**Films that contain molybdenum: surface energy, work function and density of states near the Fermi level**

ABINIT calculations with PBE gave the surface energy, work function and density of states near the Fermi level of the 6 films that contain molybdenum in the table.

```
crystal       crystal structure    film  surface energy (J/m²)  work function (eV)  DOS within 0.2 eV of the Fermi level (states/eV per atom)
MoO2(001)              P4_2/mnm   6.4 Å                    1.0                 4.6                                                        0.3
WMoN2(11-20)               P3m1   4.4 Å                    1.3                 3.6                                                        0.5
MoN(11-20)              WC type   7.2 Å                    1.9                 4.3                                                        0.7
W2MoSi6(110)               Fmmm   5.9 Å                    2.4                 4.8                                                        0.5
ReMo(10-10)                R-3m   6.4 Å                    2.9                 4.4                                                        1.1
W2Mo(010)                  Cmmm  19.1 Å                    3.7                 4.0                                                        0.9
```

The density of states near the Fermi level ranges from 0.3 states/eV per atom for MoO2(001) to 1.1 states/eV per atom for ReMo(10-10). A higher surface energy generally goes with a higher density of states near the Fermi level here, though not in every case. An exception: W2MoSi6(110) has a higher surface energy than MoN(11-20) (2.4 J/m² against 1.9 J/m²), yet its density of states near the Fermi level is lower (0.5 states/eV per atom against 0.7 states/eV per atom).